## Calculated densities of states near the Fermi level of crystals of space group Fm-3m

For 10 crystals of space group Fm-3m, we calculated densities of states near the Fermi level with MS2, using VASP 6.6.1. The results are given in the following table. The geometries were taken from an earlier relaxation with r2SCAN. The mean atomic mass requires no calculation of the crystal. It is obtained from the formula alone.

```
crystal    mean atomic mass (u)  DOS within 0.2 eV of the Fermi level (states/eV per atom)
Ba2CoMoO6                 52.55                                                       0.47
Ba2MnMoO6                 52.15                                                       0.42
K2TaBr6                   82.06                                                       1.00
Cs2TeBrF6                 58.73                                                       0.41
Rb2TeBrF6                 49.24                                                       0.39
Tl2WCl6                   89.48                                                       1.21
LiPt7                    171.56                                                       1.05
K2TeBrF6                  39.97                                                       0.38
Tl2MoCl6                  79.71                                                       0.64
Sr2NbPbO6                 57.13                                                       0.18
```

The density of states near the Fermi level ranges from 0.18 states/eV per atom for Sr2NbPbO6 to 1.21 states/eV per atom for Tl2WCl6. The density of states near the Fermi level and the mean atomic mass tend to rise together: a higher density of states near the Fermi level usually comes with a higher mean atomic mass. Not every pair follows the rule. For Ba2CoMoO6 the density of states near the Fermi level is 0.47 states/eV per atom and for Cs2TeBrF6 it is 0.41 states/eV per atom, yet the mean atomic mass of Ba2CoMoO6 (52.55 u) is lower than that of Cs2TeBrF6 (58.73 u). The same kind of deviation is seen between Ba2MnMoO6 and Sr2NbPbO6. The density of states near the Fermi level of Ba2MnMoO6 is higher than that of Sr2NbPbO6 (0.42 states/eV per atom and 0.18 states/eV per atom), and yet the mean atomic mass of Ba2MnMoO6 is lower, at 52.15 u against 57.13 u.